Density of states near the Fermi level and distance to the site's neighbours of iodine-doped crystals

Each row gives one of 8 iodine-doped crystals, with the density of states near the Fermi level and distance to the site's neighbours calculated with PBE in the unnamed code.

| crystal | crystal structure | defect | DOS within 0.4 eV of the Fermi level (states/eV per atom) | mean distance to neighbours (Å) |
|---|---|---|---|---|
| Hf2Te3S3 | – | I-doped, sheet, cell of 32 atoms | 0.2 | 3.103 |
| TaSn2Se3S3 | – | I-doped, sheet, cell of 27 atoms | 0.3 | 3.146 |
| NaSc2AgTe4 | P4/mmm | I-doped, cell of 32 atoms | 0.3 | 3.160 |
| TaNbW2S8 | – | I-doped, sheet, cell of 36 atoms | 0.4 | 2.840 |
| Cu3SbSe4 | I-42m | I-doped, cell of 32 atoms | 0.5 | 2.810 |
| AuGe2SbTe5 | P3m1 | I-doped, cell of 36 atoms | 0.5 | 3.162 |
| ScSe | I4/mmm | I-doped, −1.6% biaxial strain in the (001) plane, cell of 32 atoms | 0.6 | 2.942 |
| La4Se3S | Pm-3m | I-doped, cell of 32 atoms | 0.6 | 3.273 |

No clear link between the distance to the site's neighbours and the density of states near the Fermi level appears in these data. For I-doped NaSc2AgTe4 and I-doped AuGe2SbTe5, the distance to the site's neighbours is close, at 3.160 Å and 3.162 Å. The density of states near the Fermi level, at 0.3 states/eV per atom and 0.5 states/eV per atom, is not.